I ran r2SCAN calculations in GPAW 26.7.0 for 16 crystals that contain zinc, and the table gives their mean nearest-neighbour distance and Poisson's ratio.

| crystal | mean nearest-neighbour distance (Å) | Poisson's ratio |
|---|---|---|
| HgZnTe2 (P6_3mc) | 2.693 | 0.32 |
| ZnAg (CsCl type) | 2.723 | 0.38 |
| HfZn3Ga3 (R-3m) | 2.756 | 0.26 |
| HfZn (CsCl type) | 2.843 | 0.31 |
| ZnCdTe2 (I-42d) | 2.691 | 0.31 |
| Zn2CdSe3 (P3m1) | 2.476 | 0.33 |
| NbZn3 (Cu3Au type) | 2.760 | 0.25 |
| Zn3Al3As2PS3 (Cm) | 2.345 | 0.27 |
| ZnIn2S4 (P-42m) | 2.382 | 0.28 |
| ZnCu (CsCl type) | 2.535 | 0.37 |
| HgZnTe2 (P3m1) | 2.697 | 0.32 |
| Sc2ZnPd (Heusler) | 2.872 | 0.32 |
| LaZn (CsCl type) | 3.250 | 0.27 |
| TiZn (CsCl type) | 2.705 | 0.31 |
| ZnAu (CsCl type) | 2.736 | 0.42 |
| ZnAlAsS (R3m) | 2.360 | 0.27 |

The highest Poisson's ratio in the table belongs to ZnAu (0.42), the lowest to NbZn3 (0.25). Knowing the Poisson's ratio of a crystal in this set says little about its mean nearest-neighbour distance.

I split the table into the 3 crystals that contain sulfur and the others. The mean Poisson's ratio is 0.27 in the first group and 0.32 in the second. Along ZnCu 0.37, ZnAg 0.38, ZnAu 0.42, where one element moves down its group, the Poisson's ratio rises step by step.